Data on crystals that contain indium: refractive indices at 193 nm

The refractive indices at 193 nm of the 20 crystals that contain indium in the following table are calculated values, obtained with PBEsol as implemented in VASP. The mean atomic mass listed in the table is not a result of the calculations but follows directly from the chemical formula.

```
crystal,structure,refractive index at 193 nm,mean atomic mass (u)
Mg4GaInAg2S8,Amm2,2.506,47.12
Ga3InS6,P1,2.230,51.63
Ba3In2O6,I4/mmm,2.188,67.06
ZnGa2In2CuO8,Pm,2.118,44.71
In2O3,R-3c,2.002,55.53
VInO3,R3c,1.955,42.75
In4Cu4Se5S3,Imm2,1.915,75.28
AlGa4In3P8,Pm,1.234,56.13
InTe,rock salt,1.205,121.21
AlGa4In3As8,Pm,1.045,78.11
AlInTe2,I4/mcm,1.030,99.25
In12FeOs3,Amm2,0.852,125.27
AlGa4In3Sb8,Pm,0.829,101.53
Al7InAs8,P-3m1,0.821,56.44
GaInSbAs,Pmm2,0.808,95.31
GaInSbAs,P2,0.805,95.31
ZnIn2SnSb4,Amm2,0.738,112.60
ZnIn2SnSb4,I-42m,0.736,112.60
ZnIn2SnSb4,Pmm2,0.707,112.60
In3Fe,P4_2/mnm,0.553,100.08
```

The refractive index at 193 nm is highest for Mg4GaInAg2S8, at 2.506, and lowest for In3Fe, at 0.553. The mean atomic mass and the refractive index at 193 nm tend to move in opposite directions: where the mean atomic mass is higher, the refractive index at 193 nm is mostly lower. This is not without exceptions. InTe, whose mean atomic mass of 121.21 u is higher than that of GaInSbAs (P2) (95.31 u), has a refractive index at 193 nm of 1.205, which is higher than the 0.805 of GaInSbAs (P2). The refractive index at 193 nm decreases step by step along the series AlGa4In3P8 1.234, AlGa4In3As8 1.045, AlGa4In3Sb8 0.829.